# Crystals of space group Cmmm: mean nearest-neighbour distance and bulk modulus

The following table presents calculated values of the mean nearest-neighbour distance and bulk modulus for 9 crystals of space group Cmmm. The calculations were performed in GPAW with LDA.

| crystal | mean nearest-neighbour distance (Å) | bulk modulus (GPa) |
|---|---|---|
| ZrGeO4 | 1.927 | 238.86 |
| TiTaAl6 | 2.672 | 131.68 |
| SrCaRu4P4 | 2.473 | 108.60 |
| GeSnO4 | 1.914 | 235.25 |
| Li5Mg3 | 2.890 | 24.78 |
| ScZrCo4Si4 | 2.335 | 196.25 |
| SrCaFe4As4 | 2.441 | 95.86 |
| HfGeO4 | 1.925 | 250.21 |
| TiSiO4 | 1.816 | 276.93 |

In most cases, a larger mean nearest-neighbour distance is accompanied by a lower bulk modulus. The tendency does not hold for TiTaAl6 and SrCaFe4As4. The mean nearest-neighbour distance is 2.672 Å for TiTaAl6 and 2.441 Å for SrCaFe4As4, but the bulk modulus of TiTaAl6, 131.68 GPa, is higher than the 95.86 GPa of SrCaFe4As4. Among these crystals, the bulk modulus is highest for TiSiO4 (276.93 GPa) and lowest for Li5Mg3 (24.78 GPa). Averaged over the 4 crystals that contain oxygen, the bulk modulus is 250.31 GPa. For the others, the mean is 111.43 GPa.